### Table of change in volume per atom and distance to the site's neighbours for point defects in crystals that contain aluminium

Using LDA as implemented in GPAW 26.7.0, the change in volume per atom and distance to the site's neighbours were computed for 9 point defects in crystals that contain aluminium. The table summarizes these values.

```
crystal   crystal structure                                                                defect  change in volume (%)  mean distance to neighbours (Å)
Mg5Al3                   C2                                                                20% Cd                 -1.21                            2.995
ZrAl3                I4/mmm                                                              16.7% Hg                  4.76                            2.921
AlSb                  I-4m2                     12.5% Sn, −1.5% biaxial strain in the (001) plane                  2.03                            2.801
AlGaSbAs               P3m1    Te-doped, −2% biaxial strain in the (0001) plane, cell of 36 atoms                  0.66                            2.647
Al2Ru                  Fddd                                                                25% Si                 -1.74                            2.608
Al2BiSb               P-4m2                                                                25% Se                 -2.32                            2.605
Al2Cu                I4/mcm                                                              12.5% Pt                  1.61                            2.555
Al4C3                  R-3m  Si-doped, −1.5% biaxial strain in the (0001) plane, cell of 28 atoms                  3.42                            2.198
AlN             zinc blende                                                              12.5% Co                  0.37                            1.916
```

Among the crystals in the table, ZrAl3 with 16.7% Hg has the largest change in volume per atom, at 4.76 %, and Al2BiSb with 25% Se the smallest, at -2.32 %. The change in volume per atom does not follow the distance to the site's neighbours in any evident way here.